The table lists defect formation energy and maximum shift of a host atom for 7 zirconium vacancies, calculated with r2SCAN+rVV10 in the unnamed code.

```
crystal      crystal structure                                      defect  defect formation energy (eV)  max. shift of a host atom (Å)
Ba2ZrTiO6                Fm-3m                Zr vacancy, cell of 39 atoms                        16.759                          0.120
Zr4HfC2N3                  R3m  Zr vacancy (site 1 of 4), cell of 29 atoms                         5.417                          0.130
ZrO2                  P4_2/nmc                Zr vacancy, cell of 23 atoms                         5.738                          0.289
Zr4Te3Se3S2               P3m1  Zr vacancy (site 1 of 4), cell of 47 atoms                         4.747                          0.435
ZrMoTe4                 P2_1/m                Zr vacancy, cell of 23 atoms                         4.660                          0.558
ZrSnS4                    P2/m                Zr vacancy, cell of 23 atoms                         7.856                          0.880
ZrHf3O8                  P-42m                Zr vacancy, cell of 47 atoms                        15.085                          1.323
```

No consistent trend links maximum shift of a host atom and defect formation energy in these data. Of all entries, the Zr vacancy in ZrHf3O8 reaches the largest maximum shift of a host atom, 1.323 Å, while the Zr vacancy in Ba2ZrTiO6 has the smallest maximum shift of a host atom, 0.120 Å.

Reference for defect energies: neutral defects, atoms exchanged with the pure elements.